Listed here are 13 crystals that contain iron with their density and mean nearest-neighbour distance, calculated with SevenNet-l3i5 in SevenNet. Unlike the other columns, the mean atomic mass comes from the formula, not from the calculations.

| crystal | structure | density (g/cm³) | mean atomic mass (u) | mean nearest-neighbour distance (Å) |
|---|---|---|---|---|
| Fe7Co | Im-3m | 7.98 | 56.2 | 2.477 |
| FeSb | Cmcm | 8.44 | 88.8 | 2.576 |
| MnFePt6 | Fm-3m | 17.64 | 160.2 | 2.773 |
| FeCo2Ni | Pmm2 | 8.73 | 58.1 | 2.445 |
| VFeRu2 | Heusler | 9.47 | 77.2 | 2.600 |
| Fe2PO5 | I4_1/amd | 3.98 | 27.8 | 1.746 |
| Fe3Sb | Cu3Au type | 8.81 | 72.3 | 2.682 |
| Ba2NbFeO6 | Fm-3m | 6.23 | 51.9 | 2.211 |
| FeN | rock salt | 6.80 | 34.9 | 2.043 |
| FeSbO3 | R3m | 5.51 | 45.1 | 1.963 |
| Mg2CdFeO4 | P4/mmm | 4.75 | 35.1 | 2.149 |
| KNaFeF4 | I4mm | 2.93 | 27.7 | 2.163 |
| FeMoP2 | P-3m1 | 6.53 | 53.4 | 2.325 |

Crystals with a larger mean nearest-neighbour distance mostly have a higher mean atomic mass as well. Compare KNaFeF4 and FeSbO3. The mean nearest-neighbour distance is 2.163 Å for KNaFeF4 and 1.963 Å for FeSbO3. The mean atomic mass of KNaFeF4, 27.7 u, is nevertheless lower than that of FeSbO3, 45.1 u. Fe3Sb and FeSb are also an exception. Fe3Sb has the larger mean nearest-neighbour distance (2.682 Å against 2.576 Å), yet its mean atomic mass is lower (72.3 u against 88.8 u). The mean nearest-neighbour distance is largest for MnFePt6 and smallest for Fe2PO5.